Below are 10 crystals of space group P-6 that contain nitrogen with their volume per atom and minimum direct gap. The values come from calculations with r2SCAN, run in the unnamed plane-wave code.

```
crystal,volume per atom (Å³),minimum direct gap (eV)
Ba3SrH6Se12N2,24.0,0.502
Zr3Sn3P5N3,23.9,0.751
Hf3Sn3P5N3,23.4,0.797
Hf3Sn3N8,16.8,1.581
V3In3N8,14.9,0.995
Sc3V3N8,14.4,1.331
Ge3Sn3N8,14.3,1.175
Hf3Si3N8,13.4,2.830
V3Ga3N8,12.9,0.766
Si3Ge3N8,11.3,3.797
```

A larger minimum direct gap goes with a smaller volume per atom in most cases here. Compare Hf3Sn3N8 and V3Ga3N8. The minimum direct gap is larger for Hf3Sn3N8 (1.581 eV) than for V3Ga3N8 (0.766 eV). The volume per atom is larger for Hf3Sn3N8 (16.8 Å³) than for V3Ga3N8 (12.9 Å³).

Compare Zr3Sn3P5N3 and V3Ga3N8. Their minimum direct gap is almost equal (0.751 eV and 0.766 eV), but their volume per atom is not (23.9 Å³ and 12.9 Å³). Of these crystals, Ba3SrH6Se12N2 has the largest volume per atom, at 24.0 Å³. Si3Ge3N8 has the smallest volume per atom, at 11.3 Å³. Averaged over the 4 crystals that contain tin, the volume per atom is 19.6 Å³. For the others it is 15.2 Å³.